Using HSE06 in VASP 6.6.1, we calculated the minimum direct gap and electron affinity of 13 films that contain oxygen, and the results are collected in the table below. The crystal structures had already been relaxed with PBEsol before these calculations were made.

| crystal | crystal structure | film | minimum direct gap (eV) | electron affinity (eV) |
|---|---|---|---|---|
| ZrHfO4(100) | P2_1 | 10.1 Å | 5.0 | 3.194 |
| ZrTiO4(100) | I-4m2 | 5.8 Å | 4.5 | 3.430 |
| HfTiO4(110) | I4_1md | 7.1 Å | 4.3 | 4.459 |
| YVO4(110) | I4_1/amd | 10.1 Å | 4.3 | 4.333 |
| MgGeO3(001) | C2/c | 10.2 Å | 4.2 | 3.344 |
| GeO2(100) | rutile | 8.9 Å | 4.0 | 5.867 |
| LiGaO2(001) | I4_1/amd | 8.5 Å | 3.7 | 3.571 |
| Sc2GaInO6(10-10) | P-3m1 | 8.7 Å | 3.6 | 3.389 |
| Li9CuO5(311) | – | 14 Å, Cu at the surface | 3.5 | 1.018 |
| AlInO3(10-10) | P6_3/mmc | 11.3 Å | 2.9 | 3.782 |
| MgSnO3(11-20) | R-3 | 7.9 Å | 2.9 | 5.029 |
| TiSiO4(001) | P2_1 | 4.8 Å | 2.2 | 4.960 |
| Sc2InCu3O6(11-20) | – | 10 Å, In at the surface | 2.1 | 2.953 |

GeO2(100) has the largest electron affinity in the table, 5.867 eV, and Li9CuO5(311) the smallest electron affinity, 1.018 eV. In this table, the electron affinity does not rise or fall in any consistent way with the minimum direct gap.